Below are the effective electron mass and minimum direct gap of 9 crystals that contain lead, all calculated with GLLB-SC using GPAW 26.7.0. I took the structures from an earlier relaxation with PBE.

\begin{tabular}{lrrr}
\hline
crystal & structure & electron mass (mₑ) & minimum direct gap (eV) \\
\hline
HfSnPb2S6 & Pmm2 & 1.1 & 1.606 \\
KPbCO3F & P-6m2 & 0.8 & 6.346 \\
PtPb3S8 & R-3m & 0.7 & 0.761 \\
HfPb3F10 & Pmmm & 0.5 & 6.135 \\
PbClF & P4/nmm & 0.5 & 6.066 \\
SrTiSnPbO6 & R3m & 0.5 & 5.048 \\
CdPbSeS & P3m1 & 0.3 & 2.304 \\
CdPbSe2 & R3m & 0.3 & 2.509 \\
Cd5PbSe6 & P3m1 & 0.2 & 1.773 \\
\hline
\end{tabular}

I see no clear connection between the effective electron mass and the minimum direct gap of these crystals. Of the crystals in the table, KPbCO3F has the largest minimum direct gap, at 6.346 eV, and PtPb3S8 has the smallest minimum direct gap, at 0.761 eV. Averaged over the 3 crystals that contain fluorine, the minimum direct gap is 6.182 eV. For the rest it is 2.333 eV.